Table of elastic constant C44, elastic constant C12, longitudinal speed of sound and volume per atom for crystals that contain barium

For each of 17 crystals that contain barium the table gives elastic constant C44, elastic constant C12, longitudinal speed of sound and volume per atom from MACE-MPA-0 calculations run in MACE 0.3.16.

\begin{tabular}{lrrrr}
\hline
crystal & C44 (GPa) & C12 (GPa) & longitudinal speed of sound (km/s) & volume per atom (Å³) \\
\hline
BaLi4Se2I2 (P4/mmm) & 6.76 & 18.4 & 3.234 & 30.8 \\
BaTiSe3 (cubic perovskite) & 21.32 & 36.9 & 3.822 & 25.9 \\
Ba3Bi2O6 (I4/mmm) & 24.39 & 54.0 & 4.023 & 20.0 \\
BaGe5 (P6/mmm) & 28.07 & 53.9 & 3.549 & 23.3 \\
BaCaNb2O6 (P4/mmm) & 38.69 & 102.3 & 6.763 & 13.7 \\
Ba2LaNbCu2O8 (P4/mmm) & 42.39 & 96.9 & 5.542 & 14.1 \\
BaBe3O4 (P-62c) & 47.55 & 94.6 & 7.131 & 11.1 \\
BaSrTaSnO6 (P4/mmm) & 59.23 & 51.3 & 5.127 & 14.5 \\
Ba3Nb2SnO9 (P4/mmm) & 66.04 & 72.0 & 5.920 & 14.6 \\
Ba2GePbO6 (P4/mmm) & 67.66 & 64.5 & 5.325 & 14.5 \\
Ba2TaOsO6 (P4/mmm) & 73.42 & 131.2 & 5.390 & 13.9 \\
Ba2ZrHfO6 (Fm-3m) & 82.91 & 84.5 & 6.266 & 15.1 \\
Ba2Hf3PbO9 (P4/mmm) & 83.31 & 97.2 & 5.745 & 14.7 \\
Ba2ScTaO6 (P4/mmm) & 87.29 & 90.6 & 6.266 & 14.5 \\
Ba2AlRuO6 (Fm-3m) & 100.49 & 114.3 & 6.190 & 12.7 \\
BaSrTi2O6 (Fm-3m) & 117.28 & 111.3 & 7.630 & 12.7 \\
Ba2TaAlO6 (Fm-3m) & 124.96 & 119.7 & 6.214 & 13.0 \\
\hline
\end{tabular}

The longitudinal speed of sound ranges from 3.234 km/s for BaLi4Se2I2 to 7.630 km/s for BaSrTi2O6. A larger volume per atom generally goes with a lower longitudinal speed of sound here, though not in every case. An exception: Ba2ZrHfO6 has a larger volume per atom than Ba2TaOsO6 (15.1 Å³ against 13.9 Å³), yet its longitudinal speed of sound is higher (6.266 km/s against 5.390 km/s). Crystals that contain oxygen (14 in the table) average 5.967 km/s in longitudinal speed of sound, while the others average 3.535 km/s.